**Computed outward shift of the neighbours, density of states near the Fermi level and maximum shift of a host atom across oxygen vacancies in crystals that contain oxygen**

This table covers 9 oxygen vacancies in crystals that contain oxygen. Their outward shift of the neighbours, density of states near the Fermi level and maximum shift of a host atom come from PBE calculations run in Quantum ESPRESSO 7.5.

| crystal | crystal structure | defect | mean outward shift of neighbours (Å) | DOS within 0.4 eV of the Fermi level (states/eV per atom) | max. shift of a host atom (Å) |
|---|---|---|---|---|---|
| Ru3PbO8 | Cmmm | O vacancy (next to 1 O, 1 Pb and 2 Ru), cell of 23 atoms | -0.26 | 0.7 | 0.81 |
| HfIrRu2O8 | Pmmm | O vacancy (next to 2 Hf and 1 Ir), cell of 23 atoms | -0.10 | 0.6 | 0.30 |
| HfVO4 | Cmmm | O vacancy (next to 2 Hf and 1 V), cell of 23 atoms | 0.20 | 0.5 | 0.29 |
| Sr2TiRuO6 | P4/mmm | O vacancy (next to 2 Ru), cell of 29 atoms | -0.11 | 0.5 | 0.23 |
| Ir3RuO8 | Cmmm | O vacancy (site 2 of 3), cell of 23 atoms | -0.13 | 0.5 | 0.22 |
| ReWO6 | P4/mmm | O vacancy (next to 1 Re and 1 W), cell of 31 atoms | 0.17 | 0.3 | 0.20 |
| CaCuO2 | P4/mmm | O vacancy, cell of 31 atoms | -0.06 | 0.2 | 0.15 |
| BaSrNb2O6 | P4/mmm | O vacancy (site 2 of 3), cell of 29 atoms | -0.05 | 0.3 | 0.09 |
| TiIrO4 | Cmmm | O vacancy (next to 2 Ir and 1 Ti), cell of 23 atoms | -0.03 | 0.4 | 0.09 |

Split by whether they contain ruthenium, the crystals differ in mean maximum shift of a host atom: 0.39 Å for those 4, 0.16 Å for the others. The density of states near the Fermi level and the maximum shift of a host atom mostly rise together across the table. The O vacancy in BaSrNb2O6 and the O vacancy in CaCuO2 run against this tendency: the O vacancy in BaSrNb2O6 has the higher density of states near the Fermi level (0.3 states/eV per atom against 0.2 states/eV per atom), yet its maximum shift of a host atom is smaller, 0.09 Å against 0.15 Å.